This table gives Young's modulus and Debye temperature for 10 crystals that contain mercury. Calculations done in VASP at the PBE level.

| crystal | Young's modulus (GPa) | elastic Debye temperature (K) |
|---|---|---|
| Zn2BeHgS4 (P3m1) | 76 | 300.04 |
| Zn3HgSeS3 (P3m1) | 66 | 256.16 |
| Be2HgTe2Se (I-4m2) | 69 | 238.53 |
| Zn2CdHgSe4 (P-42m) | 52 | 204.02 |
| ZnHg2S3 (Imm2) | 53 | 203.29 |
| Cd2Hg2SeS3 (P3m1) | 42 | 176.99 |
| KHgCl3 (cubic perovskite) | 24 | 163.66 |
| HgSiBiN (P3m1) | 40 | 159.61 |
| Hg2As3I (C2/c) | 39 | 156.20 |
| Hg3TeS2 (I-4m2) | 35 | 142.63 |

Crystals with a higher Debye temperature mostly have a higher Young's modulus too. Not without exceptions. Compare KHgCl3 and Hg2As3I. KHgCl3 has the higher Debye temperature, 163.66 K against 156.20 K. But its Young's modulus is lower, 24 GPa against 39 GPa. The Young's modulus of Zn2BeHgS4 is the highest here, 76 GPa. That of KHgCl3 is the lowest, 24 GPa. Split the table. The 4 crystals that contain zinc have a mean Young's modulus of 62 GPa. The remaining ones have 42 GPa.